Let's start with the table. It holds the volume per atom, elastic constant C33, elastic constant C44 and shear modulus of 13 crystals that contain carbon, all computed with PBEsol in VASP 6.6.1.

```
crystal,structure,volume per atom (Å³),C33 (GPa),C44 (GPa),shear modulus (GPa)
Ti4CN3,P4/mmm,9.45,625.0,184.30,207
TiNb3CN3,R3m,10.37,492.9,208.59,173
Si2GeC3,I-4m2,10.84,361.4,222.81,174
Ta2NbCN2,P-6m2,10.85,839.7,194.54,218
HfTaWC3,I4mm,11.05,728.5,166.24,206
Si5SnC6,P3m1,11.22,498.7,131.37,157
Al2CO,I-42d,11.22,263.8,121.07,78
Ti2Si3C5,R3m,11.31,377.5,34.71,77
WSiC2,P-4m2,11.71,359.4,65.94,70
Zr2CO,P4/mmm,12.21,544.1,105.91,140
Ga4C3,R-3m,12.25,259.2,90.60,103
HfSiC2,P6_3mc,12.98,267.7,29.91,56
ZrHf3Al2C2,P3m1,16.45,261.2,105.14,108
```

The shear modulus is highest for Ta2NbCN2 (218 GPa) and lowest for HfSiC2 (56 GPa). Roughly speaking, the crystals that have the higher shear modulus are also the ones with the higher elastic constant C44, though there are exceptions. One pair that breaks the pattern is Ti4CN3 and TiNb3CN3. The shear modulus of Ti4CN3 is 207 GPa and that of TiNb3CN3 is 173 GPa, yet the elastic constant C44 of Ti4CN3, 184.30 GPa, is lower than the 208.59 GPa of TiNb3CN3. Look also at Ta2NbCN2 and Si2GeC3. Here Ta2NbCN2 has the higher shear modulus, 218 GPa against 174 GPa, while its elastic constant C44, at 194.54 GPa, is lower than that of Si2GeC3, which is 222.81 GPa. For the 3 crystals that contain nitrogen, the shear modulus averages 199 GPa, compared with 117 GPa for the remaining ones.